# Calculated basal-plane product of resistivity and mean free path, Drude plasma energy and formation energy for crystals that contain yttrium

Below are basal-plane product of resistivity and mean free path, Drude plasma energy and formation energy of 8 crystals that contain yttrium. None of the values is measured. They were computed in VASP with PBE. The formula determines the mean atomic mass. No calculation was involved.

```
crystal  structure  basal-plane product of resistivity and mean free path (×10⁻¹⁶ Ω m²)  Drude plasma energy (eV)  formation energy (eV/atom)  mean atomic mass (u)
YAu2        I4/mmm                                                                17.57                     4.755                      −0.880                   161
YAg2        I4/mmm                                                                15.82                     4.452                      −0.337                   102
YCd2Ge2      P-3m1                                                                17.83                     4.862                      −0.309                    92
YAg2P2      I4/mmm                                                                18.00                     5.377                      −0.447                    73
YNi2P2C     I4/mmm                                                                11.53                     4.430                      −0.610                    47
YNi2B2C     I4/mmm                                                                 9.27                     4.532                      −0.538                    40
YC2         I4/mmm                                                                 5.97                     6.582                       1.515                    38
YB2         P6/mmm                                                                10.47                     5.195                      −0.578                    37
```

The mean atomic mass and the basal-plane product of resistivity and mean free path tend to rise together. Crystals with a higher mean atomic mass mostly have a larger basal-plane product of resistivity and mean free path. Not every pair fits. For YAu2, the mean atomic mass is 161 u, higher than the 73 u of YAg2P2. Its basal-plane product of resistivity and mean free path of 17.57 ×10⁻¹⁶ Ω m² is smaller than the 18.00 ×10⁻¹⁶ Ω m² of YAg2P2. For basal-plane product of resistivity and mean free path, YAg2P2 leads with 18.00 ×10⁻¹⁶ Ω m². YC2 comes last with 5.97 ×10⁻¹⁶ Ω m². The 3 crystals that contain carbon have a mean basal-plane product of resistivity and mean free path of 8.92 ×10⁻¹⁶ Ω m². The others average 15.94 ×10⁻¹⁶ Ω m².